Calculations with SCAN in VASP 6.6.1 have now been completed for 13 crystals that contain iron, and the table presents the resulting degree of spin polarisation near the Fermi level and maximum atomic spin moment. Structural relaxation had been carried out in advance with PBEsol, and the resulting geometries were used as given. The mean atomic mass is included for reference. It is obtained from the formula and does not depend on the calculations.

\begin{tabular}{lrrrr}
\hline
crystal & structure & degree of spin polarisation (\%) & max. spin moment of an atom (μB) & mean atomic mass (u) \\
\hline
FePdB2 & I-4m2 & 15 & 1.45 & 46 \\
FeCoB2 & P2\_1/m & 56 & 1.62 & 34 \\
KFe2Sb2 & I4/mmm & 12 & 2.31 & 79 \\
SrScFe4Ge4 & C2/m & 31 & 2.41 & 65 \\
Fe2CoNi & I-4m2 & 60 & 2.83 & 57 \\
Fe2GeO & Cmmm & 37 & 2.87 & 50 \\
Fe2NiRu & P2/m & 24 & 2.92 & 68 \\
SrFePbBi & I4/mmm & 33 & 3.06 & 140 \\
Fe2Ni3Pt3 & Pmm2 & 47 & 3.37 & 109 \\
Fe2Ni2AuPt3 & Pmm2 & 61 & 3.44 & 126 \\
MnFeCo3Pt3 & P4mm & 48 & 3.56 & 109 \\
FeO & rock salt & 100 & 3.68 & 36 \\
Fe2RuBiO6 & R3 & 100 & 3.91 & 52 \\
\hline
\end{tabular}

For the 3 entries that contain oxygen, the mean degree of spin polarisation near the Fermi level amounts to 79 %, as against 39 % for the remainder. Where the maximum atomic spin moment is larger, the degree of spin polarisation near the Fermi level is usually higher too. Fe2NiRu and FeCoB2 form an exception: the larger maximum atomic spin moment belongs to Fe2NiRu (2.92 μB, compared with 1.62 μB), whereas its degree of spin polarisation near the Fermi level (24 %) is lower than that of FeCoB2 (56 %).